Runs with PBE+D3(BJ) in VASP give the substitution energy, maximum gap near the Fermi level and distance to the site's neighbours of 8 sulfur-doped crystals shown below.

| crystal | crystal structure | defect | substitution energy (eV) | max. gap near the Fermi level (eV) | mean distance to neighbours (Å) |
|---|---|---|---|---|---|
| HfCl4 | P2/c | S-doped, cell of 30 atoms | 2.568 | 2.679 | 2.575 |
| MgBr2 | CdI2 type | S-doped, −0.5% biaxial strain in the (0001) plane, cell of 27 atoms | 2.500 | 3.601 | 2.489 |
| YIO | P4/nmm | S-doped, cell of 24 atoms | 2.089 | 3.194 | 3.642 |
| CdI2 | P6_3mc | S-doped, cell of 24 atoms | 1.936 | 1.941 | 2.590 |
| InSe | R3m | S-doped, cell of 28 atoms | -0.199 | 0.310 | 2.550 |
| Mo4Te3Se5 | P3m1 | S-doped, cell of 36 atoms | -0.436 | 0.356 | 2.405 |
| W3MoSe8 | Pmm2 | S-doped, cell of 24 atoms | -0.571 | 0.804 | 2.411 |
| WSe2 | P6_3/mmc | S-doped, cell of 24 atoms | -0.571 | 0.862 | 2.411 |

Of all entries, S-doped MgBr2 has the largest maximum gap near the Fermi level, 3.601 eV, and S-doped InSe the smallest, 0.310 eV. A higher substitution energy mostly goes with a larger maximum gap near the Fermi level. Not every pair follows the rule. The substitution energy of S-doped InSe is higher than that of S-doped WSe2, -0.199 eV against -0.571 eV, yet its maximum gap near the Fermi level, 0.310 eV, is smaller than that of S-doped WSe2, 0.862 eV. The 4 crystals that contain selenium have a mean maximum gap near the Fermi level of 0.583 eV, the rest 2.854 eV. These are neutral defects. Their energies count atoms as exchanged with the pure elements.